For 9 crystals of space group Immm, we compute the densities of states near the Fermi level with WC, using FLEUR, and collect the results in the table below. We first relax all structures with PBEsol and then carry out the calculations on them. We do not calculate the mean atomic mass. We take it from the formula of each crystal.

| crystal | mean atomic mass (u) | DOS within 0.2 eV of the Fermi level (states/eV per atom) |
|---|---|---|
| Sc3FeC4 | 30 | 0.4 |
| Co2MoB4 | 37 | 0.3 |
| Co2PdSi6 | 44 | 0.3 |
| VNi2 | 56 | 0.8 |
| Hf2Nb3CN4 | 70 | 0.4 |
| HfSi2 | 78 | 0.6 |
| VPd2 | 88 | 0.8 |
| VPt2 | 147 | 0.7 |
| PdPt2 | 166 | 1.8 |

Most crystals follow one pattern here: the higher the density of states near the Fermi level, the higher the mean atomic mass. The trend breaks for Sc3FeC4 and Co2PdSi6. Although the density of states near the Fermi level of Sc3FeC4 is higher (0.4 states/eV per atom, compared with 0.3 states/eV per atom for Co2PdSi6), the mean atomic mass of Sc3FeC4 is lower (30 u, compared with 44 u).